Properties of crystals of space group P2/c: volume per atom, density and band gap

For 12 crystals of space group P2/c, the volume per atom, density and band gap were calculated with PBEsol, using VASP, and are collected in the table. The mean atomic mass was obtained from the formula, not from the calculations.

| crystal | volume per atom (Å³) | density (g/cm³) | band gap (eV) | mean atomic mass (u) |
|---|---|---|---|---|
| CsKPtC2 | 25.78 | 5.0 | 1.07 | 78.22 |
| In2AuSb2 | 24.41 | 9.1 | 0.00 | 134.03 |
| YTaSe4 | 24.24 | 6.7 | 0.46 | 97.62 |
| YTaS4 | 21.06 | 5.2 | 0.92 | 66.35 |
| TaNbAs4 | 17.70 | 9.0 | 0.00 | 95.59 |
| LaScAg2O4 | 16.09 | 6.0 | 2.49 | 57.95 |
| TaBi2SbO8 | 15.73 | 7.5 | 2.36 | 70.72 |
| TaNbBi2O8 | 15.60 | 7.3 | 2.74 | 68.32 |
| HfTaSi4 | 14.98 | 8.7 | 0.00 | 78.63 |
| HfNiSi4 | 14.61 | 6.6 | 0.00 | 58.25 |
| LaNbO4 | 13.49 | 6.1 | 3.37 | 49.30 |
| Co4PdPt2Ir | 12.85 | 14.9 | 0.00 | 115.57 |

Where the mean atomic mass is higher, the band gap is usually smaller. Not all crystals follow this pattern. For CsKPtC2, the mean atomic mass is 78.22 u and thus higher than the 58.25 u of HfNiSi4, while the band gap of CsKPtC2 (1.07 eV) is larger than that of HfNiSi4 (0.00 eV). The mean band gap is 2.74 eV for the 4 crystals that contain oxygen and 0.31 eV for all others. A similar mean atomic mass, 57.95 u for LaScAg2O4 and 58.25 u for HfNiSi4, is accompanied by a clearly different band gap: 2.49 eV and 0.00 eV respectively.